This exercise uses calculated data for 20 crystals of space group Immm. The table gives mean nearest-neighbour distance and Young's modulus, obtained with PET-OMAD-S in UPET.

```json
[
  {"crystal": "Ca2Hf2SiCl5", "mean nearest-neighbour distance (Å)": 2.6179, "Young's modulus (GPa)": 49.4},
  {"crystal": "TaNb2CN2", "mean nearest-neighbour distance (Å)": 2.1588, "Young's modulus (GPa)": 390.0},
  {"crystal": "Zr2TiN3", "mean nearest-neighbour distance (Å)": 2.1931, "Young's modulus (GPa)": 334.1},
  {"crystal": "Zr2HfN3", "mean nearest-neighbour distance (Å)": 2.2482, "Young's modulus (GPa)": 354.2},
  {"crystal": "Ca5Se4S", "mean nearest-neighbour distance (Å)": 2.8902, "Young's modulus (GPa)": 83.1},
  {"crystal": "NbPd2", "mean nearest-neighbour distance (Å)": 2.7743, "Young's modulus (GPa)": 216.5},
  {"crystal": "CdPb2TeSe2", "mean nearest-neighbour distance (Å)": 2.9564, "Young's modulus (GPa)": 54.5},
  {"crystal": "Hf3SiO8", "mean nearest-neighbour distance (Å)": 1.9091, "Young's modulus (GPa)": 272.1},
  {"crystal": "Ba2Hf2SiCl5", "mean nearest-neighbour distance (Å)": 2.6911, "Young's modulus (GPa)": 24.1},
  {"crystal": "Ti2VC3", "mean nearest-neighbour distance (Å)": 2.1017, "Young's modulus (GPa)": 387.7},
  {"crystal": "La3Mo2N3O4", "mean nearest-neighbour distance (Å)": 2.1310, "Young's modulus (GPa)": 151.2},
  {"crystal": "Na2PtS2", "mean nearest-neighbour distance (Å)": 2.5954, "Young's modulus (GPa)": 30.4},
  {"crystal": "ZrTi2C3", "mean nearest-neighbour distance (Å)": 2.1753, "Young's modulus (GPa)": 370.1},
  {"crystal": "Cu2Pt", "mean nearest-neighbour distance (Å)": 2.5778, "Young's modulus (GPa)": 134.7},
  {"crystal": "TaPd2", "mean nearest-neighbour distance (Å)": 2.7612, "Young's modulus (GPa)": 211.1},
  {"crystal": "FeW2B2", "mean nearest-neighbour distance (Å)": 2.1017, "Young's modulus (GPa)": 470.8},
  {"crystal": "VPd2", "mean nearest-neighbour distance (Å)": 2.6621, "Young's modulus (GPa)": 233.5},
  {"crystal": "HfTa6C7", "mean nearest-neighbour distance (Å)": 2.2209, "Young's modulus (GPa)": 404.0},
  {"crystal": "Lu2Sc3N5", "mean nearest-neighbour distance (Å)": 2.2479, "Young's modulus (GPa)": 369.4},
  {"crystal": "Nb3V2CN4", "mean nearest-neighbour distance (Å)": 2.1052, "Young's modulus (GPa)": 350.9}
]
```

Compare any two crystals in the table. In most cases, the one with the higher Young's modulus has the smaller mean nearest-neighbour distance. An exception to the trend: HfTa6C7 has a higher Young's modulus than Hf3SiO8 (404.0 GPa against 272.1 GPa), but a larger mean nearest-neighbour distance (2.2209 Å against 1.9091 Å). We find the same kind of exception for Zr2HfN3 and La3Mo2N3O4. Here Zr2HfN3 has the higher Young's modulus, 354.2 GPa compared with 151.2 GPa. Its mean nearest-neighbour distance should then follow the tendency. Instead, the mean nearest-neighbour distance of Zr2HfN3 is larger, at 2.2482 Å compared with 2.1310 Å for La3Mo2N3O4. Take VPd2 233.5 GPa, NbPd2 216.5 GPa, TaPd2 211.1 GPa. From one member to the next, a single element is replaced by the one below it in its group. Each step decreases the Young's modulus. Split the table into two groups. The 5 crystals that contain carbon have a mean Young's modulus of 380.5 GPa. The others have a mean of 199.3 GPa.